Band gaps of crystals with the spinel structure

GPAW 26.7.0 calculations with r2SCAN give the band gaps listed here for 7 crystals with the spinel structure. All geometries come from an earlier relaxation with PBE. Mean atomic masses come from the formulas, not from the calculations.

| crystal | band gap (eV) | mean atomic mass (u) |
|---|---|---|
| ZnFe2Se4 | 0.0 | 70 |
| Mn2ZnSe4 | 0.0 | 70 |
| ZnAl2Se4 | 2.0 | 62 |
| CaRh2O4 | 1.5 | 44 |
| In2CdS4 | 1.6 | 67 |
| Na2WO4 | 5.4 | 42 |
| ZnRh2O4 | 1.3 | 48 |

A lower mean atomic mass is mostly found in crystals whose band gap is larger. ZnAl2Se4 does not fit this trend. Its band gap is larger than that of CaRh2O4 (2.0 eV against 1.5 eV), yet its mean atomic mass is higher (62 u against 44 u).